For 9 crystals that contain ruthenium, the table reports the degree of spin polarisation near the Fermi level, density of states near the Fermi level and net spin moment per atom as calculated with PBE in SIESTA 5.4.2. The crystal structures come from an earlier relaxation with a different method, PBEsol.

| crystal | degree of spin polarisation (%) | DOS within 0.2 eV of the Fermi level (states/eV per atom) | net moment per atom (μB) |
|---|---|---|---|
| Co2Ru2Si3Ge (Pm) | 2.53 | 0.637 | 0.1 |
| CoRu (Cm) | 3.61 | 1.259 | 0.2 |
| Ba2RuSnO6 (P4/mmm) | 10.56 | 0.379 | 0.1 |
| TaRuO4 (Cmmm) | 25.95 | 0.616 | 0.1 |
| Ba2RuPbO6 (P4/mmm) | 36.52 | 0.189 | 0.3 |
| Ta4CoRuMo2 (R-3m) | 44.31 | 0.465 | 0.1 |
| FeRu2Sn (Heusler) | 63.46 | 0.530 | 1.0 |
| Sr2HfRuO6 (I4/m) | 97.01 | 0.264 | 0.2 |
| SrCaHfRuO6 (I-4) | 98.65 | 0.277 | 0.2 |

As a rule, the density of states near the Fermi level is lower where the degree of spin polarisation near the Fermi level is higher, with some exceptions. Compared with Ba2RuSnO6, FeRu2Sn has a higher degree of spin polarisation near the Fermi level (63.46 % against 10.56 %) and still a density of states near the Fermi level that is higher (0.530 states/eV per atom against 0.379 states/eV per atom). The mean density of states near the Fermi level is 0.787 states/eV per atom for the 3 crystals that contain cobalt and 0.376 states/eV per atom for all other entries.